Crystals that contain gallium: formation energy, band gap and volume per atom

For 9 crystals that contain gallium I have put together the formation energy, band gap and volume per atom below. None of these numbers are measured. They come from PBEsol calculations run in Quantum ESPRESSO. The mean atomic mass is not a result of the calculations. It follows directly from the formula.

```
crystal             formation energy (eV/atom)  band gap (eV)  volume per atom (Å³)  mean atomic mass (u)
Al2Ga3BN6 (Cm)                           -0.88            3.0                10.114                 29.83
Ga5B2N7 (R3m)                            -0.52            2.5                 9.818                 33.45
Al2GaAsP2 (Imm2)                         -0.47            1.3                21.119                 43.43
GaP (wurtzite)                           -0.40            1.3                20.059                 50.35
Y5GaN6 (P-6m2)                           -1.43            1.0                15.973                 49.86
Al2Ga2Sb3As (Fmm2)                       -0.17            0.3                27.180                 79.20
GaAs3N4 (P-4m2)                           0.59            0.0                13.597                 43.81
Al3GaSb2As2 (R3m)                        -0.22            0.0                25.898                 68.00
GaCuO2 (P-6m2)                           -0.93            0.0                11.291                 41.32
```

Of the crystals in the table, Al2Ga2Sb3As has the largest volume per atom (27.180 Å³) and Ga5B2N7 the smallest volume per atom (9.818 Å³). The volume per atom and the mean atomic mass mostly move together in this table, with a larger volume per atom usually meaning a higher mean atomic mass. An example that does not fit is Al2GaAsP2, whose volume per atom of 21.119 Å³ is larger than the 15.973 Å³ of Y5GaN6, while its mean atomic mass, at 43.43 u, is lower than the 49.86 u of Y5GaN6. Among the 4 crystals that contain nitrogen, the volume per atom averages 12.376 Å³, while the other crystals average 21.109 Å³.